Table contents: elastic constant C44 and elastic constant C11 of 9 crystals of space group I4/mmm, from SevenNet-0 calculations performed with SevenNet.

<table>
<tr><th>crystal</th><th>C44 (GPa)</th><th>C11 (GPa)</th></tr>
<tr><td>TaW2Mo2</td><td>16.3</td><td>295.29</td></tr>
<tr><td>Ta2CuIr</td><td>63.4</td><td>212.69</td></tr>
<tr><td>NiCu2Ag</td><td>45.8</td><td>151.96</td></tr>
<tr><td>Sb2SeO2</td><td>10.5</td><td>134.85</td></tr>
<tr><td>Mg4CuSe5</td><td>27.1</td><td>97.52</td></tr>
<tr><td>Sr4P2O</td><td>27.0</td><td>83.99</td></tr>
<tr><td>Sr4As2O</td><td>14.1</td><td>75.69</td></tr>
<tr><td>Sr4Sb2O</td><td>9.4</td><td>75.53</td></tr>
<tr><td>Sr4Bi2O</td><td>9.6</td><td>53.48</td></tr>
</table>

In most cases the elastic constant C44 is higher where the elastic constant C11 is higher. For TaW2Mo2 and NiCu2Ag the trend does not hold: TaW2Mo2 has the higher elastic constant C11 (295.29 GPa, 151.96 GPa for NiCu2Ag), and its elastic constant C44 of 16.3 GPa is lower than the 45.8 GPa of NiCu2Ag. Among the listed crystals, elastic constant C11 is highest for TaW2Mo2 (295.29 GPa) and lowest for Sr4Bi2O (53.48 GPa).